Table of density of states near the Fermi level and work function for films with (110) faces

This table gives 12 films with (110) faces with their density of states near the Fermi level and work function, calculated in GPAW 26.7.0 with MS2. All structures had been relaxed with PBEsol before these calculations.

| crystal | crystal structure | film | DOS within 0.2 eV of the Fermi level (states/eV per atom) | work function (eV) |
|---|---|---|---|---|
| LiZn(110) | CsCl type | 10.7 Å | 0.37 | 3.6 |
| Li3Al2Ga2In(110) | – | 9 Å, In at the surface | 0.22 | 3.9 |
| Zr2Cu(110) | I4/mmm | 6.8 Å | 1.29 | 3.9 |
| MgZrInRu(110) | P4mm | 11.6 Å | 0.69 | 4.2 |
| ZrHfRu2(110) | – | 9 Å, Zr at the surface | 0.69 | 4.4 |
| Al2Cu(110) | Pmmm | 4.3 Å | 0.49 | 4.4 |
| CuSn4(110) | Ccce | 5.5 Å | 0.41 | 4.4 |
| TiPdSi2(110) | Pmc2_1 | 8.8 Å | 0.51 | 4.5 |
| W5Mo2(110) | C2/m | 8.6 Å | 0.83 | 4.6 |
| AlFe(110) | CsCl type | 10.1 Å | 0.45 | 4.6 |
| ZnCu(110) | CsCl type | 12.3 Å | 0.29 | 4.8 |
| AlCu2Ir(110) | – | 8 Å, Ir at the surface | 0.50 | 5.0 |

Of all entries, Zr2Cu(110) has the highest density of states near the Fermi level, 1.29 states/eV per atom, and Li3Al2Ga2In(110) the lowest density of states near the Fermi level, 0.22 states/eV per atom. Density of states near the Fermi level and work function are not clearly related here. The 3 crystals that contain zirconium have a mean density of states near the Fermi level of 0.89 states/eV per atom, the rest 0.45 states/eV per atom.